Crystals that contain titanium: formation energy, volume per atom and maximum atomic spin moment

The table lists the formation energy, volume per atom and maximum atomic spin moment of 9 crystals that contain titanium, as calculated with PBE+U in VASP. The mean atomic mass is derived from the formula of each crystal rather than calculated.

```
crystal       structure  mean atomic mass (u)  formation energy (eV/atom)  volume per atom (Å³)  max. spin moment of an atom (μB)
CsTiFeO4           Imm2                    43                      -2.590                  20.6                              4.17
Ti2Fe3NiO8         C2/c                    32                      -2.337                  11.4                              3.72
NaTi2Ni6O13         R-3                    31                      -1.717                  10.8                              1.51
Ti7Mn2Ag2O19       C2/m                    32                      -2.794                  12.0                              3.33
K2Ti2MnO7      P2_12_12                    28                      -2.673                  17.6                              3.01
Ti2V2O7            Ima2                    28                      -2.766                  12.4                              1.93
Ti2MnNiO6            R3                    31                      -2.779                  10.8                              4.58
Ti2VTl6F18        P-3m1                    64                      -2.913                  20.4                              0.99
CsTiCoF7           Cmcm                    37                      -3.179                  15.9                              2.78
```

Of all crystals in the table, Ti2VTl6F18 has the smallest maximum atomic spin moment (0.99 μB) and Ti2MnNiO6 the largest (4.58 μB). Between formation energy and maximum atomic spin moment, no clear connection can be made out for these crystals. Among the listed crystals, 3 contain manganese. Their mean maximum atomic spin moment is 3.64 μB, against 2.52 μB for the others.